## Calculated maximum zone-centre phonon frequency without LO shift and lattice parameter a of crystals with the cubic Laves structure

The table below lists the maximum zone-centre phonon frequency without LO shift and lattice parameter a of 11 crystals with the cubic Laves structure. All values were calculated with PET-OMat-S in UPET 0.3.1.

```
crystal  max. phonon at Γ, no LO shift (cm⁻¹)  a (Å)
Hg2Bi                                   129.0  8.675
Ga2Pb                                   164.8  8.311
SrPd2                                   198.1  7.936
HfCd2                                   244.6  7.992
CaRh2                                   249.2  7.560
LuNi2                                   283.2  7.050
ZrCo2                                   299.2  6.900
HfCo2                                   308.4  6.861
ZrMo2                                   322.3  7.613
Cu2Au                                   327.1  6.922
TiCo2                                   365.9  6.647
```

There is a general tendency for a higher maximum zone-centre phonon frequency without LO shift to go with a smaller lattice parameter a. Do not expect it to hold for every pair. A case that breaks the pattern is ZrMo2. Its maximum zone-centre phonon frequency without LO shift of 322.3 cm⁻¹ is higher than the 283.2 cm⁻¹ of LuNi2, and yet its lattice parameter a, at 7.613 Å, is larger than the 7.050 Å of LuNi2. Cu2Au is another exception. Its maximum zone-centre phonon frequency without LO shift is higher than that of HfCo2 (327.1 cm⁻¹ against 308.4 cm⁻¹), yet its lattice parameter a, at 6.922 Å, is larger than the 6.861 Å of HfCo2. The 3 crystals that contain cobalt have a mean maximum zone-centre phonon frequency without LO shift of 324.5 cm⁻¹. The others average 239.8 cm⁻¹.